Computed lattice parameter a, minimum optical phonon frequency and density for crystals of space group Fm-3m that contain tungsten

The lattice parameter a, minimum optical phonon frequency and density of 6 crystals of space group Fm-3m that contain tungsten were computed with EAM. LAMMPS 22 Jul 2025 was used for all runs, and the table shows the results.

```json
[
  {"crystal": "FeW3", "a (Å)": 6.20, "min. optical phonon at Γ (cm⁻¹)": 189, "density (g/cm³)": 16.9},
  {"crystal": "NiW3", "a (Å)": 6.23, "min. optical phonon at Γ (cm⁻¹)": 179, "density (g/cm³)": 16.8},
  {"crystal": "CoW3", "a (Å)": 6.24, "min. optical phonon at Γ (cm⁻¹)": 177, "density (g/cm³)": 16.7},
  {"crystal": "TaW3", "a (Å)": 6.39, "min. optical phonon at Γ (cm⁻¹)": 168, "density (g/cm³)": 18.7},
  {"crystal": "AgW3", "a (Å)": 6.43, "min. optical phonon at Γ (cm⁻¹)": 152, "density (g/cm³)": 16.4},
  {"crystal": "Pd7W", "a (Å)": 7.87, "min. optical phonon at Γ (cm⁻¹)": 61, "density (g/cm³)": 12.7}
]
```

Of all crystals in the table, TaW3 has the highest density and Pd7W the lowest. Crystals with a larger lattice parameter a mostly have a lower density. Compare TaW3 with NiW3. The lattice parameter a is 6.39 Å for TaW3 and 6.23 Å for NiW3. The density is 18.7 g/cm³ for TaW3 and 16.8 g/cm³ for NiW3, so it is higher for the crystal with the larger lattice parameter a.